### Density and mean nearest-neighbour distance in a set of crystals of space group I-4m2

This table covers density and mean nearest-neighbour distance for 13 crystals of space group I-4m2. The numbers come from calculations. They were run in the unnamed code with r2SCAN. The atomic mass values are not results of the calculations. They follow from the composition in the formula.

```
crystal     density (g/cm³)  mean atomic mass (u)  mean nearest-neighbour distance (Å)
GeBi2Te2S2            6.425                   116                                2.890
Ga2InSn3              6.874                   102                                2.887
Al2In3Sb5             5.100                   101                                2.759
MnCuSb                7.090                    80                                2.634
CsTlOs4O12            8.297                    72                                2.027
HfSi4Ge5              4.785                    65                                2.430
Ge4C                  5.601                    61                                2.245
La3Mo2N3O4            7.256                    60                                2.147
Si12Sn3C              3.461                    44                                2.284
CaCoNiSi2             4.769                    43                                2.427
Ti2SiSnO8             4.752                    31                                1.803
TiAlN                 4.166                    30                                2.022
TiSi4C5               3.361                    22                                1.904
```

Compare the mean nearest-neighbour distance with the mean atomic mass. Crystals with a larger mean nearest-neighbour distance mostly have a higher mean atomic mass too. This is a tendency, not a rule. CaCoNiSi2 and CsTlOs4O12 break this trend. CaCoNiSi2 has the larger mean nearest-neighbour distance of the two, 2.427 Å against 2.027 Å. Yet its mean atomic mass is lower: 43 u against 72 u.